Using SIESTA with AM05, I calculated the band gap, Poisson's ratio and formation energy of 12 crystals that contain phosphorus, as listed below.

```
crystal    structure  band gap (eV)  Poisson's ratio  formation energy (eV/atom)
GaBP2          P-4m2            0.3            0.206                     −0.2192
GaB3P4         P-43m            0.3            0.180                     −0.2388
CsK2P        Heusler            1.2            0.280                     −0.2666
K4HgAsP          R3m            1.0            0.279                     −0.4585
Al4AsP3        P-4m2            1.3            0.264                     −0.4995
NbP         P6_3/mmc            0.0            0.369                     −0.5768
RbMg4As2P     P4/mmm            1.3            0.260                     −0.6279
Ta2SbPS2          Cm            0.0            0.301                     −0.6507
CsMg4As2P     P4/mmm            1.4            0.207                     −0.6615
LiLaCdP2        Pmmm            0.0            0.255                     −0.7887
NbP           I4_1md            0.0            0.266                     −1.1119
YP         rock salt            0.0            0.219                     −1.6895
```

I could not see any clear link between the band gap and the Poisson's ratio in these results.